### Data for crystals that contain bromine: effective hole masses

In the table below, 14 crystals that contain bromine are listed together with their effective hole masses, which were calculated with r2SCAN using GPAW 26.7.0. Unlike the other columns, the mean atomic mass was not calculated but derived from the formula.

| crystal | structure | mean atomic mass (u) | hole mass (mₑ) |
|---|---|---|---|
| Cs2SnPbBrCl5 | I4mm | 85 | 0.152 |
| Cs2CdPbBr6 | P4/mmm | 106 | 0.226 |
| Sr2CaAsBr3 | P4/mmm | 76 | 0.406 |
| TlBr | Cmcm | 142 | 0.473 |
| AuBr | I4_1/amd | 138 | 0.576 |
| TiZnBr6 | R-3 | 74 | 0.697 |
| InBr3 | R-3c | 89 | 0.746 |
| AgBr | Cmcm | 94 | 0.794 |
| Pb2SbBr | P3m1 | 154 | 0.795 |
| Na4Br3Cl | Pm-3m | 46 | 1.107 |
| CsCaBr3 | cubic perovskite | 83 | 1.395 |
| TlBr | zinc blende | 142 | 1.413 |
| RbBr | rock salt | 83 | 1.530 |
| CsRbBr2O6 | R3m | 47 | 2.120 |

No clear relation between the effective hole mass and the mean atomic mass is seen in this table. The largest effective hole mass in the table is found for CsRbBr2O6 (2.120 mₑ), the smallest for Cs2SnPbBrCl5 (0.152 mₑ). The mean effective hole mass is 0.391 mₑ among the 3 crystals that contain lead and 1.023 mₑ among those that do not. AgBr (effective hole mass 0.794 mₑ, mean atomic mass 94 u) and Pb2SbBr (effective hole mass 0.795 mₑ, mean atomic mass 154 u) agree closely in the first property but not in the second.